## Minimum optical phonon frequency and Poisson's ratio of crystals that contain tungsten, computed values

The table below lists the minimum optical phonon frequency and Poisson's ratio of 7 crystals that contain tungsten, all calculated with PBE in Quantum ESPRESSO.

```
crystal,structure,min. optical phonon at Γ (cm⁻¹),Poisson's ratio
WN,WC type,455.90,0.311
NiW3,Cu3Au type,146.20,0.363
WMoSiC,Pmm2,119.65,0.306
MgZnW2O8,P2,85.79,0.329
TiAl5CoW,P4/mmm,72.29,0.284
Li2WGeO6,R-3,-66.31,0.224
WO3,P6/mmm,-295.45,0.237
```

The Poisson's ratio is highest for NiW3, at 0.363, and lowest for Li2WGeO6, at 0.224. The Poisson's ratio and the minimum optical phonon frequency tend to rise together: where the Poisson's ratio is higher, the minimum optical phonon frequency is mostly higher too.

The tendency does not hold for every pair. NiW3 has the higher Poisson's ratio (0.363 against 0.311 for WN), yet its minimum optical phonon frequency of 146.20 cm⁻¹ is lower than that of WN, at 455.90 cm⁻¹. For the 3 crystals that contain oxygen, the mean Poisson's ratio comes to 0.263, and for the others to 0.316. The phonon frequencies are listed with imaginary values written as negative numbers, so any negative entry shows that the structure is unstable in this form.